# Calculated values of defect formation energy and gap between filled and empty levels across oxygen vacancies

For 9 oxygen vacancies, we report the defect formation energy and gap between filled and empty levels as obtained from calculations with PBEsol, run in GPAW 26.7.0.

```
crystal     crystal structure                                               defect  defect formation energy (eV)  gap between filled and empty levels (eV)
MgAl2O4                  Imma  O vacancy (next to 3 Al and 1 Mg), cell of 27 atoms                          6.68                                     2.319
Mg4SiGeO8                P3m1            O vacancy (site 2 of 4), cell of 27 atoms                          5.89                                     2.147
Ti3Zn2O8                 R-3m            O vacancy (4-fold site), cell of 25 atoms                          5.55                                     0.870
Mg2Zn2CdO5                R3m            O vacancy (site 2 of 5), cell of 29 atoms                          5.29                                     0.215
ScInO3               P6_3/mmc            O vacancy (4-fold site), cell of 29 atoms                          4.66                                     0.652
GeSn3O8                  Pmmm            O vacancy (site 1 of 4), cell of 23 atoms                          4.12                                     0.552
CdMoSiO6                 P312                          O vacancy, cell of 26 atoms                          3.79                                     0.000
BAsO4                     I-4                          O vacancy, cell of 29 atoms                          2.35                                     3.033
SiO2                 P4_2/mnm                          O vacancy, cell of 23 atoms                          2.29                                     3.601
```

No clear trend connects the defect formation energy with the gap between filled and empty levels here. Defect energies in this data set are for neutral defects, with atoms exchanged with the pure elements.